Calculated volume per atom and band gap for 15 crystals that contain barium are tabulated here. Method: PBE, program: VASP 6.6.1. Only the mean atomic mass is not computed here. It is derived from the formula.

| crystal | structure | volume per atom (Å³) | mean atomic mass (u) | band gap (eV) |
|---|---|---|---|---|
| BaCuIrAs2 | I-4m2 | 21.96 | 108.6 | 0.0 |
| BaSrI2O | Ima2 | 35.39 | 98.9 | 3.2 |
| BaPbSO | R3m | 25.06 | 98.1 | 1.9 |
| BaSrIn4P4 | P-3m1 | 27.89 | 80.8 | 0.0 |
| Ba2MoPbO6 | P4/mmm | 15.79 | 67.4 | 0.0 |
| BaZrNbPbO6 | P4mm | 14.40 | 62.5 | 0.0 |
| BaSrHfRuO6 | F-43m | 13.54 | 60.1 | 0.0 |
| Ba4Zr5PbO15 | P4/mmm | 15.03 | 58.1 | 3.2 |
| BaTi4Pb3O12 | I4mm | 14.19 | 57.1 | 1.9 |
| Ba2SrZr3O9 | P-3m1 | 14.99 | 52.0 | 3.2 |
| BaSrTiSnO6 | I-4 | 13.47 | 48.8 | 2.7 |
| BaSiN2 | Cmce | 15.68 | 48.4 | 2.9 |
| BaCoCO2 | P4/mmm | 13.01 | 48.1 | 0.0 |
| BaTiO3 | R-3 | 14.89 | 46.6 | 3.5 |
| Ba3Zn3P2TeO14 | P321 | 14.99 | 44.4 | 2.9 |

The volume per atom is largest for BaSrI2O and smallest for BaCoCO2, at 35.39 Å³ and 13.01 Å³. Where the volume per atom is larger, the mean atomic mass is higher in most cases.

The comparison between BaSiN2 and BaZrNbPbO6 breaks the pattern. The volume per atom is 15.68 Å³ for BaSiN2 and 14.40 Å³ for BaZrNbPbO6, but the mean atomic mass of BaSiN2, 48.4 u, is lower than the 62.5 u found for BaZrNbPbO6. A further exception: Ba3Zn3P2TeO14 has the larger volume per atom (14.99 Å³ against 13.54 Å³), yet its mean atomic mass is lower than that of BaSrHfRuO6 (44.4 u against 60.1 u).